The table below lists the band gaps of 8 crystals of space group P6_3mc, as calculated with PBE in Elk 10.4.9. Before these calculations, the crystal structures had been relaxed with a different method, PBEsol. The mean atomic mass listed here is derived from the formula, not computed by the workflow.

```
crystal,band gap (eV),mean atomic mass (u)
LiCuSb,0.000,64
LiZnSb,0.425,65
TaSn,0.000,150
ZrSiC2,0.860,36
ZnS,2.252,49
MgS,3.481,28
MoN,0.000,55
SiSn,0.357,73
```

For most pairs of crystals in the table, the one whose mean atomic mass is higher has the smaller band gap. The comparison between LiZnSb and MoN departs from this pattern, since LiZnSb has the higher mean atomic mass, 65 u against 55 u, while its band gap is larger, 0.425 eV against 0.000 eV.